I ran PBE0@PBE calculations in GPAW for 10 crystals of space group R3m that contain oxygen, and the table gives the minimum direct gaps that came out of them. All structures come from an earlier relaxation with PBE. Unlike the other columns, the mean atomic mass follows from the formula alone.

| crystal | mean atomic mass (u) | minimum direct gap (eV) |
|---|---|---|
| BaSnO2 | 72.01 | 3.87 |
| CaBi2O4 | 74.58 | 3.65 |
| MgZnO2 | 30.42 | 4.07 |
| CsClO3 | 43.27 | 7.86 |
| CsLiTa2O6 | 59.77 | 5.37 |
| LiNbO3 | 29.57 | 6.30 |
| NaLaSeO | 64.22 | 3.72 |
| K2TaNbO6 | 44.80 | 4.76 |
| SrSnO2 | 59.58 | 3.95 |
| CaSnO2 | 47.70 | 3.91 |

On the whole, the mean atomic mass is lower where the minimum direct gap is larger, though not in every case. The tendency does not hold for CsLiTa2O6 and MgZnO2. The minimum direct gap of CsLiTa2O6 is 5.37 eV and that of MgZnO2 is 4.07 eV, but the mean atomic mass of CsLiTa2O6, 59.77 u, is higher than the 30.42 u of MgZnO2. The 3 crystals that contain tin have a mean minimum direct gap of 3.91 eV, the others one of 5.10 eV. The minimum direct gap of BaSnO2 (3.87 eV) is close to that of CaSnO2 (3.91 eV). Their mean atomic masses, however, differ clearly, at 72.01 u and 47.70 u.